In a series of UPET calculations with PET-OMat-S, the mean nearest-neighbour distance and surface energy were determined for 11 films that contain cobalt, and the table summarizes the outcome.

```
crystal         crystal structure    film  mean nearest-neighbour distance (Å)  surface energy (J/m²)
Fe2Co(001)                   Fmmm  11.9 Å                               2.4328                   2.53
FeCo2NiB2(110)               Fmm2   5.4 Å                               2.0306                   2.47
FeCo2(11-20)                P-3m1   4.9 Å                               2.3999                   2.44
CoNi2Cu(110)                 P4mm   7.1 Å                               2.4344                   2.26
Fe3CoNiPt(110)               P4mm   5.6 Å                               2.4500                   2.23
MnCo2(0001)             CdI2 type  17.8 Å                               2.4069                   2.16
FeCoNi(11-20)                P3m1   4.0 Å                               2.3510                   2.15
FeCoP(001)                   Pnma   6.5 Å                               2.2113                   1.99
CoSi(001)                   P2_13   4.4 Å                               2.2895                   1.92
Co2PtSi6(001)                Immm  17.3 Å                               2.3245                   1.63
CoSn(10-10)                P6/mmm  12.1 Å                               2.5628                   1.11
```

- Comparing the surface energy with the mean nearest-neighbour distance, we find no consistent pattern in these data.
- The calculated surface energy reaches its largest value for Fe2Co(001), namely 2.53 J/m², and its smallest for CoSn(10-10), namely 1.11 J/m².
- If only the 6 crystals that contain iron are considered, the average surface energy is 2.30 J/m², whereas the other crystals give an average of 1.82 J/m².